Results for crystals that contain tungsten: c-axis phonon-limited resistivity at 300 K, Debye temperature, minimum optical phonon frequency and Young's modulus

Below are the c-axis phonon-limited resistivity at 300 K, Debye temperature, minimum optical phonon frequency and Young's modulus of 7 crystals that contain tungsten. All values were calculated with PBEsol using the unnamed code.

```
crystal  structure  c-axis phonon-limited resistivity at 300 K (μΩ cm)  elastic Debye temperature (K)  min. optical phonon at Γ (cm⁻¹)  Young's modulus (GPa)
RhW         P4/mmm                                                6.93                            439                            142.3                 436.88
Nb2WCN2      P-6m2                                              174.04                            661                            136.2                 515.42
ZrVWC2         R3m                                               21.12                            551                            118.8                 354.40
TaW2N3       P-62m                                               21.16                            543                            115.5                 516.09
Nb3W5          R32                                               47.65                            298                            106.0                 209.93
TiAl2W5      P-4m2                                               45.60                            409                            105.9                 331.79
Al5RhW2     P4/mmm                                               75.62                            405                             82.3                 198.88
```

Young's modulus ranges from 198.88 GPa for Al5RhW2 to 516.09 GPa for TaW2N3. Where the Young's modulus is higher, the Debye temperature tends to be higher too. Against the tendency, RhW has a higher Young's modulus than ZrVWC2 (436.88 GPa against 354.40 GPa) and still a Debye temperature that is lower, 439 K against 551 K.